This table holds calculated volume per atom, elastic constant C12, Debye temperature and elastic constant C44 for 7 crystals with the rock-salt structure. The method is LDA, the program SIESTA 5.4.2.

| crystal | volume per atom (Å³) | C12 (GPa) | elastic Debye temperature (K) | C44 (GPa) |
|---|---|---|---|---|
| TiC | 9.7 | 129.28 | 964.10 | 180.6 |
| MgO | 9.2 | 82.37 | 959.06 | 151.7 |
| PbO | 17.1 | 63.49 | 262.97 | 32.8 |
| LiCl | 15.4 | 21.37 | 478.90 | 28.7 |
| ZrGe | 19.5 | 38.29 | 349.43 | 27.0 |
| ZnTe | 22.6 | 38.69 | 230.78 | 18.6 |
| YSe | 22.7 | 20.47 | 291.98 | 14.9 |

At 22.7 Å³, the volume per atom of YSe is the largest in the table. At 9.2 Å³, that of MgO is the smallest. The volume per atom mostly falls as the elastic constant C44 rises: a higher elastic constant C44 tends to mean a smaller volume per atom. Exceptions exist. For TiC, the elastic constant C44 is 180.6 GPa and the volume per atom 9.7 Å³, for MgO they are 151.7 GPa and 9.2 Å³, so the elastic constant C44 of TiC is higher while its volume per atom is larger.